# Calculated maximum atomic spin moments of crystals that contain indium

The table covers 7 crystals that contain indium. Its columns give the maximum atomic spin moments, as calculated with revPBE in GPAW 26.7.0. Before the calculations, all structures were relaxed with PBEsol. The mean atomic mass was not computed in the calculations. It is derived from the formula.

| crystal | mean atomic mass (u) | max. spin moment of an atom (μB) |
|---|---|---|
| MnIn2SnTe4 (I-42m) | 114.21 | 4.042 |
| MnIn2PbTe4 (I-42m) | 125.27 | 4.032 |
| ZrMnIn2Te4 (I-42m) | 110.78 | 3.973 |
| TiMnIn2Te4 (I-42m) | 105.36 | 3.957 |
| InFe2 (Cmmm) | 75.50 | 2.213 |
| InCoNi (P3m1) | 77.48 | 1.569 |
| Cs2TiInH6 (Fm-3m) | 43.46 | 0.682 |

Among these crystals, the maximum atomic spin moment is largest for MnIn2SnTe4 and smallest for Cs2TiInH6. The values are 4.042 μB and 0.682 μB. The table shows a tendency. The higher the mean atomic mass, the larger the maximum atomic spin moment, in most cases. Compare MnIn2PbTe4 and MnIn2SnTe4. The mean atomic mass is 125.27 u for MnIn2PbTe4 and 114.21 u for MnIn2SnTe4. The maximum atomic spin moment is 4.032 μB for MnIn2PbTe4 and 4.042 μB for MnIn2SnTe4. So MnIn2PbTe4 has the higher mean atomic mass but the smaller maximum atomic spin moment. The table holds 4 crystals that contain tellurium. The mean maximum atomic spin moment is 4.001 μB for these and 1.488 μB for the rest.